Below are 11 crystals that contain antimony. For each, the volume per atom, density, formation energy and longitudinal speed of sound were calculated with SevenNet-l3i5, using SevenNet 0.13.0.

| crystal | volume per atom (Å³) | density (g/cm³) | formation energy (eV/atom) | longitudinal speed of sound (km/s) |
|---|---|---|---|---|
| ScAlSb2 (P4/mmm) | 25.267 | 5.2 | -0.400 | 3.8 |
| BSbO4 (I4_1/amd) | 9.278 | 5.9 | -1.639 | 7.6 |
| K2TaSbO6 (P4/mmm) | 13.033 | 6.1 | -2.101 | 7.2 |
| ZrCrSb2 (P-3m1) | 22.713 | 7.1 | -0.312 | 3.8 |
| GaAlSb2 (Pmc2_1) | 30.046 | 4.7 | -0.146 | 3.6 |
| Ga2SbP (P-4m2) | 24.936 | 4.9 | -0.227 | 4.5 |
| In6Sb3AsP2 (Pmm2) | 31.867 | 5.2 | -0.164 | 3.7 |
| B3SbO6 (C2) | 11.772 | 3.5 | -2.150 | 5.0 |
| In2Ni6BiSb (Pmm2) | 16.276 | 9.3 | -0.042 | 3.9 |
| CoAgSb4 (P2_1/c) | 23.239 | 7.8 | -0.064 | 3.5 |
| Mn3FeSb4 (P2/m) | 19.348 | 7.6 | -0.009 | 3.4 |

At the top of the range lies BSbO4, with a longitudinal speed of sound of 7.6 km/s. At the bottom lies Mn3FeSb4, with 3.4 km/s. On the whole, the formation energy is lower where the longitudinal speed of sound is higher. This is a tendency, not a law. In2Ni6BiSb is an exception. Its longitudinal speed of sound is higher than that of In6Sb3AsP2 (3.9 km/s against 3.7 km/s). Yet its formation energy, -0.042 eV/atom, is higher than that of In6Sb3AsP2, -0.164 eV/atom. The same holds for BSbO4 and B3SbO6. The longitudinal speed of sound of BSbO4 is 7.6 km/s, and that of B3SbO6 is 5.0 km/s. Thus BSbO4 has the higher longitudinal speed of sound. Its formation energy of -1.639 eV/atom is nevertheless higher than the -2.150 eV/atom of B3SbO6.